## Calculated band gaps of crystals of three elements

Here we look at 7 crystals of three elements. Their band gaps, as listed below, are results of calculations with WC, performed in Elk. The crystal structures used here had previously been relaxed with PBEsol. Only the mean atomic mass is not a calculated quantity here, as it follows from the formula.

```
crystal	mean atomic mass (u)	band gap (eV)
Ga2AsP (P3m1)	61	0.80
NbAlRu2 (P4/mmm)	81	0.00
LiZnN (half-Heusler)	29	0.66
Li2PdSb (F-43m)	61	0.00
Mg3ZnO4 (Pmmm)	25	2.95
HfWN2 (P-3m1)	98	0.00
Gd2CF2 (P-3m1)	73	0.65
```

Broadly speaking, the mean atomic mass decreases as the band gap increases in this set, so that a larger band gap generally means a lower mean atomic mass. The tendency does not hold for every pair. Compare Gd2CF2 and Li2PdSb: Gd2CF2 has the larger band gap (0.65 eV against 0.00 eV), while its mean atomic mass is higher (73 u against 61 u). A similar band gap does not imply a similar mean atomic mass, as LiZnN (0.66 eV, 29 u) and Gd2CF2 (0.65 eV, 73 u) show.